Using PBEsol as implemented in the unnamed plane-wave code, the surface energy, mean nearest-neighbour distance, ionisation energy and band gap were calculated for 10 films with (11-20) faces. The results are shown below.

| crystal | crystal structure | film | surface energy (J/m²) | mean nearest-neighbour distance (Å) | ionisation energy (eV) | band gap (eV) |
|---|---|---|---|---|---|---|
| BaAgP(11-20) | P6_3/mmc | 4.4 Å | 0.78 | 2.6684 | 3.3 | 0.86 |
| Zn4HgTe2Se3(11-20) | R3m | 4.2 Å | 0.21 | 2.4474 | 5.5 | 2.12 |
| Al2In3As2P3(11-20) | R3m | 6.1 Å | 0.71 | 2.4450 | 5.3 | 0.55 |
| Al2Ga3As5(11-20) | R3m | 4.0 Å | 0.60 | 2.3947 | 5.4 | 1.63 |
| CdGeAsP(11-20) | R3m | 4.1 Å | 0.28 | 2.3592 | 5.4 | 1.06 |
| GeSn3C2(11-20) | P3m1 | 7.5 Å | 0.88 | 2.2274 | 4.4 | 0.26 |
| Y3AlN4(11-20) | R-3m | 8.3 Å | 2.10 | 2.1679 | 3.0 | 0.52 |
| InAgO2(11-20) | R-3m | 8.2 Å | 0.96 | 2.0633 | 5.1 | 0.47 |
| AlInCO(11-20) | P3m1 | 3.5 Å | 0.58 | 1.8867 | 5.4 | 1.13 |
| RbSrCO3F(11-20) | P-6m2 | 10.5 Å | 0.45 | 1.8386 | 5.4 | 3.75 |

Looking down the band gap column, the largest value belongs to RbSrCO3F(11-20) (3.75 eV) and the smallest to GeSn3C2(11-20) (0.26 eV). On the whole, the surface energy decreases as the band gap increases. A case that runs against it is Al2Ga3As5(11-20), whose band gap of 1.63 eV exceeds the 1.06 eV of CdGeAsP(11-20), while its surface energy of 0.60 J/m² is higher than the value for CdGeAsP(11-20), 0.28 J/m².